## Results for crystals that contain aluminium: mean nearest-neighbour distance and shear modulus

This memo covers 18 crystals that contain aluminium. For each, mean nearest-neighbour distance and shear modulus were calculated with PET-OMAD-S, using UPET.

```
crystal,structure,mean nearest-neighbour distance (Å),shear modulus (GPa)
Y2Sc4AlGaN8,Fmmm,2.18,123.2
Al3InN4,Pm,1.92,93.2
Zr4AlInN2,P-6m2,2.44,80.3
ScAlN2,P3m1,1.94,65.7
Hf2AlGa,Cmmm,2.92,64.5
Al2GaAs2N,I-4m2,2.21,45.6
Ga3AlAs4,P-43m,2.46,37.1
AlGa2SbP2,P3m1,2.40,35.9
AlGa3InAs3P2,Cm,2.41,35.7
AlGaIn2P4,Cm,2.41,35.1
AlInS3,P6_3/mmc,2.42,30.2
Al3In3As5P,Cm,2.48,29.7
AlIn3As2P2,R3m,2.50,29.1
AlGaIn4Sb2P4,Cm,2.47,28.7
Al3InSb2As2,Pm,2.53,27.1
AlIn3As4,P-43m,2.54,26.7
Al2InSb3,I-4m2,2.69,25.0
La4AlAgSn2,C2/m,3.05,21.8
```

In most cases, a higher shear modulus goes with a smaller mean nearest-neighbour distance. The trend fails for Hf2AlGa and AlInS3. Of the two, Hf2AlGa has the higher shear modulus, at 64.5 GPa against 30.2 GPa. Yet its mean nearest-neighbour distance of 2.92 Å is larger than the 2.42 Å of AlInS3.